Computed volume per atom, formation energy and Fermi velocity of crystals that contain tungsten

LAK calculations in VASP gave the volume per atom, formation energy and Fermi velocity listed here for 17 crystals that contain tungsten.

| crystal | structure | volume per atom (Å³) | formation energy (eV/atom) | mean Fermi velocity (×10⁵ m/s) |
|---|---|---|---|---|
| AlWCO | P3m1 | 11.9 | -0.76 | 3.0 |
| VWCS | R3m | 12.8 | -0.31 | 3.0 |
| NbWC2 | Pmm2 | 11.2 | -0.12 | 3.6 |
| VWPC | R3m | 12.3 | -0.24 | 3.7 |
| AuW | CsCl type | 17.0 | 1.06 | 3.8 |
| AlWMo | I4mm | 15.9 | -0.09 | 3.8 |
| AgW | CsCl type | 17.0 | 1.50 | 4.0 |
| PtW | Pmma | 15.5 | -0.20 | 4.4 |
| Al3W | I4/mmm | 15.1 | -0.12 | 4.5 |
| VWCN | R3m | 10.0 | -0.34 | 4.6 |
| IrW | CsCl type | 15.7 | 0.45 | 4.8 |
| VW | CsCl type | 14.8 | -0.05 | 5.4 |
| TaWGe | P3m1 | 17.8 | 0.38 | 5.5 |
| AlWAsC | P3m1 | 16.4 | 0.34 | 6.1 |
| TaWCN | R3m | 11.1 | -0.34 | 6.9 |
| WMo3 | Immm | 16.4 | 0.00 | 7.2 |
| WSi | Cmmm | 14.6 | 0.34 | 8.6 |

Where the formation energy was higher, the volume per atom was mostly larger too. The comparison of WSi with AlWMo ran the other way. With 0.34 eV/atom against -0.09 eV/atom, WSi had the higher formation energy, yet its volume per atom of 14.6 Å³ was smaller than the 15.9 Å³ of AlWMo. The 7 crystals that contain carbon had a mean volume per atom of 12.2 Å³, the others one of 16.0 Å³. The largest volume per atom was found for TaWGe, at 17.8 Å³. The smallest volume per atom was that of VWCN, at 10.0 Å³.